## Films that contain oxygen: minimum direct gap, electron affinity, ionisation energy and surface energy

The following 11 films that contain oxygen were calculated with PBEsol+D3(BJ) in SIESTA, and the table gives their minimum direct gap, electron affinity, ionisation energy and surface energy.

| crystal | crystal structure | film | minimum direct gap (eV) | electron affinity (eV) | ionisation energy (eV) | surface energy (J/m²) |
|---|---|---|---|---|---|---|
| LaOF(0001) | R-3m | 20.1 Å | 4.132 | 1.519 | 5.6 | 1.314 |
| LuOF(0001) | R-3m | 18.6 Å | 4.808 | 1.817 | 6.5 | 1.577 |
| CaSO4(110) | F-43m | 6.0 Å | 5.404 | 2.065 | 7.5 | 0.193 |
| KClO3(010) | P2_1/m | 8.4 Å | 4.583 | 2.089 | 6.7 | 0.410 |
| MgO(110) | rock salt | 10.5 Å | 2.087 | 2.275 | 4.4 | 3.055 |
| Mg4ZnO5(001) | Immm | 7.4 Å | 1.528 | 2.698 | 4.2 | 3.071 |
| MgZnO2(11-20) | P3m1 | 6.5 Å | 2.323 | 3.337 | 5.7 | 1.754 |
| ZnO(100) | P4_2/mnm | 5.5 Å | 1.686 | 3.855 | 5.5 | 1.147 |
| ZnCdO2(100) | Pmn2_1 | 10.2 Å | 0.875 | 4.836 | 5.6 | 1.380 |
| Si3GeO8(100) | Cmmm | 9.1 Å | 2.740 | 4.977 | 7.7 | 2.047 |
| In2O3(0001) | R-3c | 7.2 Å | 1.734 | 5.521 | 7.3 | 1.506 |

Of the crystals listed, In2O3(0001) has the largest electron affinity, at 5.521 eV, and LaOF(0001) the smallest, at 1.519 eV. Crystals with a larger minimum direct gap tend to have a smaller electron affinity, though not in every case. Si3GeO8(100) and Mg4ZnO5(001) do not follow this tendency. Si3GeO8(100) has the larger minimum direct gap (2.740 eV against 1.528 eV), but its electron affinity (4.977 eV) is larger than that of Mg4ZnO5(001) (2.698 eV).